## Table of formation energy and mean nearest-neighbour distance for crystals that contain tin

This table covers 15 crystals that contain tin. Their formation energy and mean nearest-neighbour distance were calculated with PET-MAD-S 1.6 using UPET. The column of mean atomic masses is taken from the formulas and not from the calculations.

```
crystal              mean atomic mass (u)  formation energy (eV/atom)  mean nearest-neighbour distance (Å)
Ge2SnPb3C2 (R3m)                   113.70                      0.9253                                2.406
SiSn (NiAs type)                    73.40                      0.5434                                2.843
Si3SnC4 (P3m1)                      31.38                      0.0664                                1.907
ZnGe2SnN4 (Cm)                      48.17                      0.0548                                1.898
MgSn2Bi2 (R-3m)                    135.94                      0.0068                                3.065
V3Sn (Pm-3n)                        67.88                     −0.1025                                2.537
Nb3Sn (Cu3Au type)                  99.36                     −0.1181                                2.983
Au3PtSn2Bi2 (P3m1)                 180.17                     −0.1457                                2.809
Sn2Bi2Te5 (Cm)                     143.71                     −0.2499                                3.021
Pd5SnPb (R3m)                      122.57                     −0.2880                                2.673
ZnAg2SnS4 (I-42m)                   66.01                     −0.5082                                2.410
Cu2ZnSnS4 (I-4)                     54.93                     −0.6030                                2.324
La2Sn (P6_3/mmc)                   132.18                     −0.7345                                3.315
Zr5GaSn3 (P6_3/mcm)                 98.00                     −0.7402                                2.867
Ca2SnS4 (Ama2)                      46.73                     −1.5725                                2.510
```

In most cases, a crystal whose mean nearest-neighbour distance is larger also has a higher mean atomic mass. SiSn runs against this tendency: its mean nearest-neighbour distance of 2.843 Å is larger than that of Ge2SnPb3C2 (2.406 Å), yet its mean atomic mass, 73.40 u, is lower than the 113.70 u of Ge2SnPb3C2. Of the crystals listed, La2Sn has the largest mean nearest-neighbour distance, 3.315 Å, and ZnGe2SnN4 the smallest, 1.898 Å. SiSn and Au3PtSn2Bi2 have nearly the same mean nearest-neighbour distance, 2.843 Å and 2.809 Å, but clearly different mean atomic masses, 73.40 u and 180.17 u. Whether each of these crystals can actually be made is not shown by such calculations. Some of them exist only on paper.